Band gap and Debye temperature for a set of crystals of three elements

The table below lists the band gap and Debye temperature of 10 crystals of three elements, as calculated with PBE+D3(BJ) in GPAW.

```
crystal,structure,band gap (eV),elastic Debye temperature (K)
LaSnPb2,P4/mmm,0.00,181
CaMg2Sb2,P-3m1,0.75,293
GaIn3P4,P-43m,0.82,317
Al3SbAs2,I-4m2,1.19,342
Ga4AsP3,P-43m,1.29,396
Al3As2P,P3m1,1.36,424
Al2AsP,R3m,1.35,447
Al3AsP2,I-4m2,1.46,474
Al3AsP2,P3m1,1.31,474
LiBeP,P4/nmm,1.13,697
```

The Debye temperature and the band gap rise together in most cases, though not in every pair of crystals. LiBeP departs from this tendency. Its Debye temperature is higher than that of Al3As2P (697 K against 424 K), yet its band gap is smaller (1.13 eV against 1.36 eV).